### Outward shift of the neighbours, maximum shift of a host atom and defect formation energy across a set of point defects in crystals that contain niobium

The table below lists the calculated outward shift of the neighbours, maximum shift of a host atom and defect formation energy of 10 point defects in crystals that contain niobium, obtained with PBEsol in VASP.

| crystal | crystal structure | defect | mean outward shift of neighbours (Å) | max. shift of a host atom (Å) | defect formation energy (eV) |
|---|---|---|---|---|---|
| Lu2TaNbO8 | P2 | Lu vacancy (site 2 of 2), cell of 23 atoms | 0.17 | 0.3 | 14.569 |
| YNbB4 | Pmmm | Nb vacancy, cell of 23 atoms | 0.04 | 0.1 | 5.426 |
| Ta5NbN6 | Pmm2 | N vacancy (site 3 of 4), cell of 23 atoms | 0.01 | 0.0 | 5.059 |
| K3TaNb2O9 | P4mm | K vacancy (site 1 of 3), cell of 29 atoms | 0.02 | 0.0 | 4.528 |
| Nb12Al3In | Pmmm | Nb vacancy (site 4 of 5), cell of 31 atoms | -0.02 | 0.1 | 2.075 |
| HfTaNbC3 | P3m1 | C vacancy (next to 3 Hf and 3 Ta), cell of 23 atoms | 0.06 | 0.1 | 1.180 |
| TiNbSi4 | Amm2 | Nb-on-Ti antisite, cell of 30 atoms | 0.03 | 0.0 | 0.590 |
| TaNbVC3 | P3m1 | V-on-Nb antisite, cell of 24 atoms | -0.05 | 0.1 | 0.399 |
| NbW4 | I4/mmm | Nb-on-W antisite (next to 4 Nb and 4 W), cell of 25 atoms | 0.01 | 0.0 | 0.205 |
| Ti2TaNbSi8 | Cm | Si vacancy (site 2 of 6), cell of 23 atoms | -0.07 | 0.3 | 0.015 |

Broadly, crystals with a larger outward shift of the neighbours also tend to have a higher defect formation energy. Still, there are departures from the trend, such as the C vacancy in HfTaNbC3 and the N vacancy in Ta5NbN6. Here the C vacancy in HfTaNbC3 has the larger outward shift of the neighbours, at 0.06 Å against 0.01 Å, while its defect formation energy is lower, at 1.180 eV against 5.059 eV. We see a further exception when comparing the Nb-on-Ti antisite in TiNbSi4 with the Nb vacancy in Nb12Al3In. The outward shift of the neighbours is larger for the Nb-on-Ti antisite in TiNbSi4 than for the Nb vacancy in Nb12Al3In (0.03 Å and -0.02 Å), whereas the defect formation energy of the Nb-on-Ti antisite in TiNbSi4, 0.590 eV, is lower than the 2.075 eV of the Nb vacancy in Nb12Al3In. Among these crystals, the Lu vacancy in Lu2TaNbO8 has the largest outward shift of the neighbours at 0.17 Å, while the Si vacancy in Ti2TaNbSi8 has the smallest at -0.07 Å.